### Formation energy, density and Fermi velocity of crystals that contain carbon

Here we list formation energy, density and Fermi velocity for 6 crystals that contain carbon. The calculations used PBEsol and were run in VASP 6.6.1.

```
crystal         formation energy (eV/atom)  density (g/cm³)  mean Fermi velocity (×10⁵ m/s)
SiSn2C (R3m)                         0.555             5.47                            4.21
ZrTaC (P3m1)                        -0.594            10.52                            2.89
ScZrC2 (R-3m)                       -0.595             5.27                            5.73
MoBC (P-6m2)                         0.310             7.81                            5.61
TaGeSnC (Pmm2)                       0.571             8.30                            4.71
Ge2SnC (P-4m2)                       0.685             5.97                            5.64
```

The density is highest for ZrTaC and lowest for ScZrC2. The values are 10.52 g/cm³ and 5.27 g/cm³. Sorting by density roughly reverses the order by Fermi velocity. Crystals with a higher density mostly have a lower Fermi velocity. One exception is MoBC. It has a higher density than SiSn2C (7.81 g/cm³ against 5.47 g/cm³), but its Fermi velocity is higher (5.61 ×10⁵ m/s against 4.21 ×10⁵ m/s).